This table holds the band gaps of 8 crystals of space group R32 that contain oxygen. The numbers come from r2SCAN calculations run in VASP. Before these calculations, the structures were relaxed with a different method, PBEsol. The mean atomic mass is taken from the formula. It is not a result of the calculations.

```
crystal	band gap (eV)	mean atomic mass (u)
LaLuAl2O6	5.48	46.38
KZn2BCl2O3	4.36	33.28
LuAl2BO6	3.97	33.57
BaZrAl2O6	3.54	37.85
SrLa2TiO6	2.52	50.93
CaZrRu2O6	0.00	42.94
MnFeC2O6	0.00	23.08
LiAgBi2O6	0.00	62.88
```

We find no clear link between mean atomic mass and band gap in this data. 3 crystals in the table contain aluminium. Their mean band gap is 4.33 eV. For the others, the mean is 1.38 eV.

Whether all of these crystals can be made is not clear from these calculations. Some of them exist only on paper.